For 9 crystals that contain phosphorus, the density and band gap listed here were calculated with r2SCAN, using VASP.

| crystal | structure | density (g/cm³) | band gap (eV) |
|---|---|---|---|
| Ga7As5P2 | R3m | 4.99 | 1.22 |
| In3B2As3P2 | R3m | 5.08 | 0.00 |
| Na6Mn2AsPC2O14 | Pm | 3.19 | 2.43 |
| Ba2Ca2BiPS | I4mm | 4.39 | 0.74 |
| Cd3P2 | P-3m1 | 6.16 | 0.00 |
| AlIn2P3 | Cc | 4.07 | 1.89 |
| Al2GaAsP2 | Cm | 3.41 | 1.77 |
| Ga4As3P | I-42m | 5.03 | 1.28 |
| Ga3BP2N2 | P3m1 | 4.53 | 0.00 |

The density ranges from 3.19 g/cm³ for Na6Mn2AsPC2O14 to 6.16 g/cm³ for Cd3P2. Crystals with a larger band gap mostly have a lower density. An exception appears with Ga4As3P and Ba2Ca2BiPS. Although Ga4As3P has the larger band gap (1.28 eV against 0.74 eV), its density of 5.03 g/cm³ is higher than the 4.39 g/cm³ of Ba2Ca2BiPS.